Listed here are 11 crystals of space group R3 that contain nitrogen together with their longitudinal speed of sound and elastic constant C12, as calculated in UPET 0.3.1 at the PET-MAD-S 1.6 level. No calculation is needed for the mean atomic mass, which is determined by the formula.

```
crystal     mean atomic mass (u)  longitudinal speed of sound (km/s)  C12 (GPa)
Hf3Si3N8                   52.27                                5.90       84.5
Si3Ge3N8                   29.59                                9.43      152.1
TaWMoN3                    83.79                                5.94      185.7
Ga2In2N3F3                 46.81                                5.23      112.0
Ga2BN3                     32.05                                8.61      156.2
Hf3Ge3N8                   61.82                                4.93      115.0
Zr3Si3N8                   33.57                                7.68      107.8
Si3Pb3N8                   58.42                                5.25       92.7
Ge3Sn3N8                   49.01                                6.23       93.1
Zr3Ge3N8                   43.12                                6.19       69.0
Zr6CN3                     60.14                                6.93       85.2
```

In terms of longitudinal speed of sound, Si3Ge3N8 comes top with 9.43 km/s and Hf3Ge3N8 bottom with 4.93 km/s. As a rule, though not always, a higher mean atomic mass comes with a lower longitudinal speed of sound. Zr6CN3 and Ga2In2N3F3 run against this trend. The mean atomic mass of Zr6CN3 is higher (60.14 u versus 46.81 u), while its longitudinal speed of sound is higher (6.93 km/s versus 5.23 km/s). Another exception is TaWMoN3, whose mean atomic mass of 83.79 u is higher than the 58.42 u of Si3Pb3N8, while its longitudinal speed of sound of 5.94 km/s is nonetheless higher than that of Si3Pb3N8, which is 5.25 km/s.